**Volume per atom and lattice parameter c for a set of crystals of space group I4_1/a**

We calculated the volume per atom and lattice parameter c of 7 crystals of space group I4_1/a. The method was AM05, and the program was SIESTA 5.4.2. Unlike the other columns, the mean atomic mass follows directly from the formula.

```
crystal	volume per atom (Å³)	mean atomic mass (u)	c (Å)
KCoO4	16.48	27.00	13.91
RbReO4	19.90	55.95	13.43
KRuO4	17.62	34.03	12.96
KMoO4	16.74	33.17	12.05
CaSO4	11.45	22.69	11.72
CaSeO4	12.60	30.51	11.70
HfGeO4	10.32	52.52	10.48
```

Crystals with a larger volume per atom mostly have a larger lattice parameter c as well. There are exceptions. KCoO4 and KRuO4 are a counterexample. With 17.62 Å³ against 16.48 Å³, KRuO4 has the larger volume per atom. But its lattice parameter c is smaller: 12.96 Å, against 13.91 Å for KCoO4. The volume per atom is largest for RbReO4 (19.90 Å³) and smallest for HfGeO4 (10.32 Å³).